For 10 crystals that contain silicon, the minimum direct gaps were computed with rSCAN in GPAW 26.7.0. The table shows them. The structures used here were relaxed beforehand with r2SCAN. Unlike the other columns, the mean atomic mass follows directly from the formula.

```
crystal,structure,minimum direct gap (eV),mean atomic mass (u)
Si2CO6,C222,6.8,18.24
SiF3,Fm-3m,5.0,21.27
SiC,wurtzite,4.5,20.05
Si2SnO6,C222,4.0,30.10
Si3Ge3N8,P-6,3.8,29.59
Mg2Si,antifluorite,2.5,25.56
CrSi2,P6_422,0.8,36.06
Si7Sn,Amm2,0.5,39.41
Si7Sn,P-43m,0.4,39.41
FeSi,P2_13,0.3,41.97
```

There is a tendency for the mean atomic mass to be lower in crystals whose minimum direct gap is larger. Not every pair follows the tendency. Si2SnO6 has a larger minimum direct gap than Mg2Si (4.0 eV against 2.5 eV), yet its mean atomic mass of 30.10 u is higher than the 25.56 u of Mg2Si.